For 12 crystals of three elements, the minimum optical phonon frequency, maximum zone-centre phonon frequency without LO shift and volume per atom were calculated with PBEsol using VASP, and the results are given in the following table.

```
crystal	structure	min. optical phonon at Γ (cm⁻¹)	max. phonon at Γ, no LO shift (cm⁻¹)	volume per atom (Å³)
WMoO6	P2_1/m	-613	1019.7	13.9
Y3AlP4	Pm-3m	-132	313.9	21.0
LaNbO3	cubic perovskite	25	656.4	13.0
K3SbTe4	I-43m	29	183.5	37.1
Al2Se2S	Cm	51	424.3	23.4
TaRuN	P4/nmm	70	579.8	11.8
BaSrTe2	R-3m	81	133.7	38.9
TaAlPt2	P4/mmm	85	312.8	15.1
TiTaGe2	Pmmm	96	226.1	15.9
YTiGa	P4/nmm	96	252.1	20.9
HfNbB2	R-3m	187	626.2	12.8
Mg3NF3	Pm-3m	192	586.4	10.7
```

Of the crystals in the table, BaSrTe2 had the largest volume per atom, at 38.9 Å³, and Mg3NF3 the smallest, at 10.7 Å³. The maximum zone-centre phonon frequency without LO shift and the volume per atom generally moved in opposite directions: a higher maximum zone-centre phonon frequency without LO shift mostly went with a smaller volume per atom. Compared with TaRuN, WMoO6 had a higher maximum zone-centre phonon frequency without LO shift, 1019.7 cm⁻¹ against 579.8 cm⁻¹, and yet a larger volume per atom, 13.9 Å³ against 11.8 Å³, contrary to the tendency.

Negative entries in the phonon table marked imaginary frequencies. Where one appeared, the structure was not stable in the form that had been computed.